### Work function, density of states near the Fermi level and surface energy computed for films that contain silver

For this table I ran CP2K 2026.2 with PBEsol on 9 films that contain silver and took their work function, density of states near the Fermi level and surface energy from the output.

```
crystal	crystal structure	film	work function (eV)	DOS within 0.2 eV of the Fermi level (states/eV per atom)	surface energy (J/m²)
Li2AgP(0001)	P6_3/mmc	11.4 Å	1.990	0.07	0.53
AgO(101)	P4_2/mmc	11.1 Å	5.616	0.48	0.62
CoAgAs4(010)	P2_1/c	6.0 Å	4.645	0.28	0.71
Sr2AgPtAs2(11-20)	P-6m2	4.3 Å	3.470	0.33	0.87
Li2InAg(110)	F-43m	9.2 Å	4.071	0.29	0.88
CdAg3(100)	Pnnm	5.0 Å	4.386	0.39	0.96
NiCuAgSn(100)	Pmn2_1	4.3 Å	4.387	0.67	1.10
LuYAgOs(110)	F-43m	4.8 Å	3.291	0.60	1.29
HfTiAg(100)	I4mm	7.7 Å	3.547	1.08	2.12
```

In this table, work function does not follow density of states near the Fermi level in any consistent direction. Of all the crystals here, AgO(101) has the largest work function, 5.616 eV, and Li2AgP(0001) the smallest work function, 1.990 eV.